**Summary of minimum direct gap and effective electron mass in crystals of space group P3m1**

For 13 crystals of space group P3m1, minimum direct gap and effective electron mass were calculated with SCAN in GPAW and are tabulated below. The geometries come from an earlier r2SCAN relaxation. Unlike the other columns, the mean atomic mass follows from the formula alone.

| crystal | minimum direct gap (eV) | electron mass (mₑ) | mean atomic mass (u) |
|---|---|---|---|
| ZnCdO2 | 0.3 | 0.1 | 52 |
| Si3CO8 | 5.8 | 0.6 | 19 |
| Si3SnO8 | 3.9 | 0.8 | 28 |
| GaInN2 | 0.6 | 0.1 | 53 |
| ZnCdSe2 | 1.1 | 0.1 | 84 |
| MgCdSe2 | 1.7 | 0.2 | 74 |
| ZnCdTe2 | 1.0 | 0.1 | 108 |
| ScGaN2 | 2.6 | 0.2 | 36 |
| AlGeP | 1.3 | 0.4 | 44 |
| Al2Ga3InP6 | 1.6 | 0.4 | 47 |
| MgZrN2 | 3.4 | 0.8 | 36 |
| GaAlN2 | 3.5 | 0.2 | 31 |
| YGaN2 | 1.4 | 0.1 | 47 |

The largest minimum direct gap belongs to Si3CO8 (5.8 eV), the smallest to ZnCdO2 (0.3 eV). Crystals whose minimum direct gap is larger tend to have a lower mean atomic mass. Compared with ZnCdO2, ZnCdSe2 has a larger minimum direct gap (1.1 eV, 0.3 eV) and still a higher mean atomic mass (84 u, 52 u). Averaged over the 3 crystals that contain zinc, the minimum direct gap is 0.8 eV. For the rest it is 2.6 eV.